**Table of point defects in crystals that contain gallium with maximum atomic spin moment and change in volume per atom**

This table covers 9 point defects in crystals that contain gallium. It shows the maximum atomic spin moment and change in volume per atom of each. The values were computed with PBE, using the unnamed plane-wave code.

| crystal | crystal structure | defect | max. spin moment of an atom (μB) | change in volume (%) |
|---|---|---|---|---|
| Al2GaInO6 | Cm | 25% Cd | 0.11 | 0.2 |
| AlGaO3 | R-3 | 12.5% Zn | 0.11 | 1.4 |
| GaMo4S8 | F-43m | Mn-doped, cell of 26 atoms | 0.16 | -1.6 |
| Al2Ga3In3N8 | Cm | Hg-doped, cell of 32 atoms | 0.19 | 3.1 |
| Ga2TeS2 | I4_1md | 25% As | 0.35 | -1.1 |
| GaInO3 | R-3 | N-doped, cell of 40 atoms | 0.56 | 0.5 |
| LuGaIn2O6 | R3 | N-doped, cell of 40 atoms | 0.59 | 0.5 |
| ScGa2N3 | P6_3mc | 25% Cd | 0.65 | 5.9 |
| YGa2N3 | P3m1 | Mn-doped, cell of 24 atoms | 3.01 | -0.1 |

Knowing the change in volume per atom does not help to predict the maximum atomic spin moment for these crystals. The 3 crystals that contain nitrogen have a mean change in volume per atom of 3.0 %. The remaining crystals average 0.0 %.